We calculated the Debye temperature and lattice parameter a of 11 crystals of space group Cmmm with CHGNet 0.3.0, using the chgnet package. The values are collected below. The column for mean atomic mass is taken from the formula of each crystal rather than calculated.

\begin{tabular}{lrrr}
\hline
crystal & mean atomic mass (u) & elastic Debye temperature (K) & a (Å) \\
\hline
AuPd3 & 129.1 & 154.75 & 5.666 \\
NbGaSe2O2 & 58.8 & 270.89 & 6.899 \\
TaSO & 76.3 & 281.24 & 6.742 \\
TaRuO4 & 57.7 & 320.01 & 6.613 \\
CoNiF4 & 32.3 & 326.68 & 6.710 \\
TaSbO4 & 61.1 & 341.88 & 7.134 \\
VCoO4 & 29.0 & 391.61 & 6.240 \\
GeSnO4 & 42.6 & 487.23 & 6.557 \\
W2SnO8 & 55.9 & 522.51 & 6.424 \\
MoTe2O9 & 41.3 & 547.69 & 7.368 \\
VGaO4 & 30.8 & 549.08 & 6.334 \\
\hline
\end{tabular}

The Debye temperature mostly runs against the mean atomic mass. A crystal whose mean atomic mass is higher usually has a lower Debye temperature. W2SnO8 goes against this tendency. Its mean atomic mass is higher than that of CoNiF4 (55.9 u against 32.3 u), yet its Debye temperature is higher (522.51 K against 326.68 K). The highest Debye temperature in the table belongs to VGaO4 (549.08 K), the lowest to AuPd3 (154.75 K).